**Data on band gap, mean nearest-neighbour distance and surface energy for films that contain barium**

Using GPAW 26.7.0 with PBEsol, we calculated the band gap, mean nearest-neighbour distance and surface energy of 12 films that contain barium, and the results are collected in the table.

```
crystal          crystal structure    film  band gap (eV)  mean nearest-neighbour distance (Å)  surface energy (J/m²)
BaI2(001)                     Pnma  15.9 Å           3.70                                3.423                    0.3
BaTe3(100)                 P-42_1m   7.9 Å           1.05                                3.101                    0.2
Ba3Ge2(100)               P4_32_12   6.2 Å           0.00                                3.024                    0.5
BaCd2Sb2(10-11)              P-3m1  11.0 Å           0.48                                2.930                    0.3
BaNa2S2(11-20)               P-3m1   9.1 Å           2.47                                2.795                    0.5
BaGe5(110)                    Imma   4.2 Å           0.00                                2.626                    0.5
BaZnAsF(100)                P4/nmm   8.4 Å           0.95                                2.503                    0.6
BaS2(001)                     Cmcm  15.0 Å           0.77                                2.458                    0.4
BaCu2S2(100)                I4/mmm   7.7 Å           0.44                                2.418                    0.7
Ba2CaMoO6(110)               Fm-3m   8.8 Å           1.88                                2.109                    1.0
BaB6(110)                    Pm-3m   9.0 Å           0.00                                1.890                    2.8
BaMgC2O6(11-20)               R-3m   5.0 Å           4.05                                1.491                    0.8
```

Crystals with a larger mean nearest-neighbour distance mostly have a lower surface energy, though there are exceptions. Ba3Ge2(100) and BaS2(001) run against this tendency: Ba3Ge2(100) has the larger mean nearest-neighbour distance of the two (3.024 Å against 2.458 Å), yet its surface energy is higher (0.5 J/m² against 0.4 J/m²).